On the shear modulus and elastic constant C44 of crystals that contain strontium

This table holds calculated shear modulus and elastic constant C44 for 10 crystals that contain strontium, obtained with PBEsol in Quantum ESPRESSO.

```
crystal           structure  shear modulus (GPa)  C44 (GPa)
NaSrSb         half-Heusler                   14      13.53
SrAl2H2               P-3m1                   40      45.15
SrSi2                P4_132                   31      46.97
SrCa2S3               P-3m1                   39      47.32
SrRh2           cubic Laves                   45      50.30
SrTaO3     cubic perovskite                   85      53.41
Sr2TiPbO6             Fm-3m                   73      59.59
SrFe2P2              I4/mmm                   65      61.99
SrIr2           cubic Laves                   58      65.66
SrAl2C2               P-3m1                  105     100.92
```

As a tendency, crystals with a higher shear modulus also showed a higher elastic constant C44. SrTaO3 and SrIr2 went against this. SrTaO3 had the higher shear modulus, 85 GPa against 58 GPa, but its elastic constant C44, 53.41 GPa, was lower than the 65.66 GPa of SrIr2.